Calculated effective hole mass, effective electron mass and band gap of crystals of space group P6_3mc

Below are 6 crystals of space group P6_3mc with their effective hole mass, effective electron mass and band gap. All values were calculated with PBE+D3(BJ) in CP2K. For the geometries, I used structures that had been relaxed with PBE beforehand.

```
crystal  hole mass (mₑ)  electron mass (mₑ)  band gap (eV)
Li6MgO4            1.48                 0.6          4.232
K6MgTe4            0.84                 0.3          1.923
ZnS                0.39                 0.2          2.005
K6HgTe4            0.76                 0.3          1.308
CdS                0.31                 0.1          1.073
K6ZnTe4            0.77                 0.3          1.588
```

The band gap is largest for Li6MgO4, at 4.232 eV, and smallest for CdS, at 1.073 eV. If you compare two crystals, the one with the larger band gap usually has the larger effective hole mass as well. ZnS goes against this: its band gap is larger than that of K6ZnTe4 (2.005 eV against 1.588 eV), yet its effective hole mass is smaller (0.39 mₑ against 0.77 mₑ).